# Calculated distance to the site's neighbours and change in volume per atom for point defects in crystals that contain titanium

The table lists the distance to the site's neighbours and change in volume per atom of 9 point defects in crystals that contain titanium, calculated with SevenNet-0 in SevenNet.

| crystal | crystal structure | defect | mean distance to neighbours (Å) | change in volume (%) |
|---|---|---|---|---|
| BaSrZrTiO6 | P4_2/m | Hf-doped, cell of 40 atoms | 2.090 | -0.462 |
| Ti2In5 | P4/mbm | Mg-doped, cell of 28 atoms | 3.102 | -0.134 |
| Hf2Ti2C3N | R-3m | Nb-doped, cell of 32 atoms | 2.235 | 0.551 |
| SrTiO3 | cubic perovskite | Ge-doped, cell of 40 atoms | 1.932 | -0.909 |
| HfTi2N3 | Immm | 16.7% P | 2.395 | 7.881 |
| TiGaCu6 | P4/mmm | Li-doped, cell of 32 atoms | 2.621 | -0.462 |
| TiRu | CsCl type | 6.25% Zn | 2.709 | -0.544 |
| HfTiPb2O6 | Pmm2 | Nb-doped, cell of 40 atoms | 1.996 | 0.291 |
| Ti3CN2 | P-3m1 | 8.33% Hf | 2.201 | 2.008 |

Sorting by change in volume per atom does not bring the distance to the site's neighbours into any recognisable order for this set. Averaged over the 3 crystals that contain oxygen, the distance to the site's neighbours is 2.006 Å, compared with 2.544 Å for the rest. Of all the crystals listed, Mg-doped Ti2In5 has the largest distance to the site's neighbours (3.102 Å) and Ge-doped SrTiO3 the smallest (1.932 Å).